**Results for zinc vacancies: maximum shift of a host atom and maximum gap near the Fermi level**

This table covers 12 zinc vacancies. The maximum shift of a host atom and maximum gap near the Fermi level shown for each were computed with PBEsol, and the runs were done in the unnamed code.

| crystal | crystal structure | defect | max. shift of a host atom (Å) | max. gap near the Fermi level (eV) |
|---|---|---|---|---|
| Mg3ZnO4 | Cmmm | Zn vacancy, cell of 31 atoms | 0.12 | 3.56 |
| Ti2ZnCdO6 | R3 | Zn vacancy, cell of 39 atoms | 0.16 | 3.10 |
| MgZnO2 | C2/m | Zn vacancy (site 1 of 2), cell of 23 atoms | 0.12 | 2.38 |
| Zn2BiSbO6 | R-3 | Zn vacancy, cell of 39 atoms | 0.32 | 2.13 |
| Zn4SiSnO8 | I-4 | Zn vacancy, cell of 27 atoms | 0.22 | 1.83 |
| ZnSe | R3m | Zn vacancy (site 2 of 4), cell of 31 atoms | 0.20 | 1.27 |
| MgZn6Te7 | R3m | Zn vacancy (site 2 of 6), cell of 41 atoms | 0.35 | 0.97 |
| K4ZnP2 | R-3m | Zn vacancy, +1% biaxial strain in the (0001) plane, cell of 27 atoms | 1.01 | 0.88 |
| Zn5Te2S3 | C2 | Zn vacancy (site 3 of 3), cell of 39 atoms | 0.57 | 0.74 |
| ZnAg2O4 | I4_1/amd | Zn vacancy, cell of 27 atoms | 0.21 | 0.38 |
| ZnCdHgTe3 | P3m1 | Zn vacancy, −2.4% biaxial strain in the (0001) plane, cell of 23 atoms | 0.37 | 0.34 |
| Zn7TeSe2S4 | R3m | Zn vacancy (site 4 of 7), cell of 41 atoms | 0.29 | 0.32 |

Averaged over the 6 crystals that contain oxygen, the maximum shift of a host atom is 0.19 Å. For the rest of the table it is 0.46 Å. On the whole, a larger maximum gap near the Fermi level goes with a smaller maximum shift of a host atom, but not in every case. The trend does not hold for the Zn vacancy in K4ZnP2 and the Zn vacancy in Zn7TeSe2S4. With 0.88 eV against 0.32 eV, the Zn vacancy in K4ZnP2 has the larger maximum gap near the Fermi level, and still its maximum shift of a host atom, at 1.01 Å, is larger than that of the Zn vacancy in Zn7TeSe2S4, at 0.29 Å.